The following table contains calculated volume per atom and density for 16 crystals that contain gallium. The calculations used PBEsol as implemented in GPAW. The mean atomic mass given in the table derives from the formula alone.

<table>
<tr><th>crystal</th><th>volume per atom (Å³)</th><th>density (g/cm³)</th><th>mean atomic mass (u)</th></tr>
<tr><td>Ga2Hg3Pt3 (Pmm2)</td><td>18.09</td><td>15.2</td><td>165.8</td></tr>
<tr><td>GaPt3 (I4/mcm)</td><td>14.78</td><td>18.4</td><td>163.7</td></tr>
<tr><td>LaYGa4Pt4 (P4mm)</td><td>18.58</td><td>11.5</td><td>128.7</td></tr>
<tr><td>Mg2AlGaAu4 (P-6m2)</td><td>17.90</td><td>10.8</td><td>116.6</td></tr>
<tr><td>GaIn3Te3Se (Immm)</td><td>26.83</td><td>6.8</td><td>109.5</td></tr>
<tr><td>BaGa3Sn2 (P-3m1)</td><td>24.86</td><td>6.5</td><td>97.3</td></tr>
<tr><td>GaInSbAs (R3m)</td><td>28.52</td><td>5.5</td><td>95.3</td></tr>
<tr><td>Nb3Ga (Pm-3n)</td><td>16.78</td><td>8.6</td><td>87.1</td></tr>
<tr><td>Al2Ga3InSb3As3 (P1)</td><td>26.61</td><td>5.0</td><td>80.7</td></tr>
<tr><td>Li2AlGaTe4 (Pc)</td><td>29.57</td><td>4.4</td><td>77.6</td></tr>
<tr><td>AlGa4As5 (Imm2)</td><td>23.02</td><td>4.9</td><td>68.0</td></tr>
<tr><td>Mn2AlGaGe2 (P4mm)</td><td>14.51</td><td>6.7</td><td>58.6</td></tr>
<tr><td>Ga2CdS4 (Cccm)</td><td>20.57</td><td>4.4</td><td>54.3</td></tr>
<tr><td>Ga2S3 (Cc)</td><td>21.56</td><td>3.6</td><td>47.1</td></tr>
<tr><td>YGaN2 (P3m1)</td><td>14.74</td><td>5.3</td><td>46.7</td></tr>
<tr><td>ScGaN2 (P3m1)</td><td>12.96</td><td>4.6</td><td>35.7</td></tr>
</table>

The table shows a tendency for the density to rise with the mean atomic mass. Li2AlGaTe4 and YGaN2 are one exception. Li2AlGaTe4 has the higher mean atomic mass of the two, 77.6 u compared with 46.7 u, while its density, 4.4 g/cm³, is lower than that of YGaN2, 5.3 g/cm³. YGaN2 has the lighter atoms, yet Li2AlGaTe4 is less dense. The reason is the larger volume per atom of Li2AlGaTe4, 29.57 Å³ as against 14.74 Å³. The highest and lowest values of the density are those of GaPt3 (18.4 g/cm³) and Ga2S3 (3.6 g/cm³). The 3 crystals that contain platinum have a mean density of 15.0 g/cm³, the others a mean of 5.9 g/cm³.